For 10 films with (110) faces that contain sulfur, the table gives the ionisation energy, electron affinity, mean nearest-neighbour distance and surface energy as calculated with PBE in VASP 6.6.1.

```json
[
  {"crystal": "SnS2(110)", "crystal structure": "Pa-3", "film": "6.8 Å", "ionisation energy (eV)": 5.3, "electron affinity (eV)": 5.238, "mean nearest-neighbour distance (Å)": 2.4107, "surface energy (J/m²)": -0.1},
  {"crystal": "ZnS(110)", "crystal structure": "zinc blende", "film": "7.7 Å", "ionisation energy (eV)": 6.1, "electron affinity (eV)": 3.669, "mean nearest-neighbour distance (Å)": 2.2968, "surface energy (J/m²)": 0.4},
  {"crystal": "GaCuS2(110)", "crystal structure": "I-42d", "film": "7.6 Å", "ionisation energy (eV)": 5.3, "electron affinity (eV)": 3.988, "mean nearest-neighbour distance (Å)": 2.2523, "surface energy (J/m²)": 0.4},
  {"crystal": "TiSnS4(110)", "crystal structure": "Imma", "film": "7.6 Å", "ionisation energy (eV)": 6.2, "electron affinity (eV)": 5.576, "mean nearest-neighbour distance (Å)": 2.4012, "surface energy (J/m²)": 0.3},
  {"crystal": "Cd3Se2S(110)", "crystal structure": "Cmc2_1", "film": "8.5 Å", "ionisation energy (eV)": 5.9, "electron affinity (eV)": 4.316, "mean nearest-neighbour distance (Å)": 2.5660, "surface energy (J/m²)": 0.3},
  {"crystal": "Zn3SO2(110)", "crystal structure": "Cmc2_1", "film": "5.2 Å", "ionisation energy (eV)": 6.3, "electron affinity (eV)": 4.280, "mean nearest-neighbour distance (Å)": 1.9933, "surface energy (J/m²)": 0.5},
  {"crystal": "Sn2TeS3(110)", "crystal structure": "Imm2", "film": "16.3 Å", "ionisation energy (eV)": 5.5, "electron affinity (eV)": 5.433, "mean nearest-neighbour distance (Å)": 2.6309, "surface energy (J/m²)": 0.2},
  {"crystal": "Ba2S3(110)", "crystal structure": "I4_1md", "film": "6.5 Å", "ionisation energy (eV)": 4.0, "electron affinity (eV)": 2.282, "mean nearest-neighbour distance (Å)": 2.6720, "surface energy (J/m²)": 0.4},
  {"crystal": "HfSnS4(110)", "crystal structure": "Imma", "film": "7.8 Å", "ionisation energy (eV)": 6.2, "electron affinity (eV)": 5.364, "mean nearest-neighbour distance (Å)": 2.4559, "surface energy (J/m²)": 0.3},
  {"crystal": "SnS(110)", "crystal structure": "Pnma", "film": "7.6 Å", "ionisation energy (eV)": 5.1, "electron affinity (eV)": 4.046, "mean nearest-neighbour distance (Å)": 2.5948, "surface energy (J/m²)": 0.3}
]
```

At the extremes of electron affinity stand TiSnS4(110) with 5.576 eV and Ba2S3(110) with 2.282 eV. Where the electron affinity is larger, the surface energy is mostly lower. An exception is TiSnS4(110): its electron affinity is larger than that of SnS2(110) (5.576 eV against 5.238 eV), yet its surface energy is higher (0.3 J/m² against -0.1 J/m²).